Effective electron mass, minimum direct gap and effective hole mass, crystals that contain aluminium

Table lists 10 crystals that contain aluminium with effective electron mass, minimum direct gap and effective hole mass, calculated with r2SCAN+D3(BJ) in GPAW 26.7.0. Structures relaxed beforehand with PBE.

```
crystal            electron mass (mₑ)  minimum direct gap (eV)  hole mass (mₑ)
Al2CS (R3m)                      0.33                      2.2            0.50
AlP (wurtzite)                   0.32                      2.9            0.46
Al2AsP (P3m1)                    0.37                      2.3            0.37
GaAlP2 (P3m1)                    0.36                      2.1            0.33
Al3SbAs2 (P3m1)                  0.13                      1.0            0.27
GaAlAs2 (P3m1)                   0.08                      1.3            0.19
Al4GaInSb6 (P3m1)                0.07                      0.5            0.17
AlGaInAs3 (Cm)                   0.06                      0.7            0.15
GaAlSb2 (P3m1)                   0.07                      0.6            0.12
AlGa5As6 (C222)                  0.05                      0.9            0.12
```

In most rows a larger effective hole mass goes with a larger minimum direct gap. Al4GaInSb6 and AlGa5As6 go against the trend. Effective hole mass: 0.17 mₑ and 0.12 mₑ. Minimum direct gap: 0.5 eV and 0.9 eV, so the minimum direct gap of Al4GaInSb6 is smaller. Crystals that contain phosphorus: 3, mean minimum direct gap 2.4 eV. All others: mean 1.0 eV.